In this round I calculated outward shift of the neighbours and maximum shift of a host atom for 6 silver vacancies using LAMMPS 22 Jul 2025 with EAM, and I list the values here.

| crystal | crystal structure | defect | mean outward shift of neighbours (Å) | max. shift of a host atom (Å) |
|---|---|---|---|---|
| Ag | R-3m | Ag vacancy (site 2 of 2), cell of 26 atoms | −0.01 | 0.02 |
| Ag2Au | Cm | Ag vacancy (site 2 of 8), cell of 35 atoms | −0.03 | 0.09 |
| Ag5Au3 | P-6m2 | Ag vacancy (site 2 of 3), cell of 23 atoms | −0.04 | 0.06 |
| AgAu2 | Immm | Ag vacancy, cell of 26 atoms | −0.04 | 0.09 |
| Ag3Au | I4/mmm | Ag vacancy (site 2 of 2), cell of 31 atoms | −0.04 | 0.06 |
| AlCu6Ag7 | Pm | Ag vacancy (next to 8 Ag, 2 Al and 2 Cu), cell of 27 atoms | −0.06 | 0.11 |

I see a general tendency for a larger outward shift of the neighbours to go with a smaller maximum shift of a host atom. I note an exception in the Ag vacancy in Ag2Au compared with the Ag vacancy in Ag5Au3: its outward shift of the neighbours is larger (−0.03 Å versus −0.04 Å), while its maximum shift of a host atom is larger (0.09 Å versus 0.06 Å). Of the crystals in the table, the Ag vacancy in Ag has the largest outward shift of the neighbours (−0.01 Å) and the Ag vacancy in AlCu6Ag7 the smallest outward shift of the neighbours (−0.06 Å).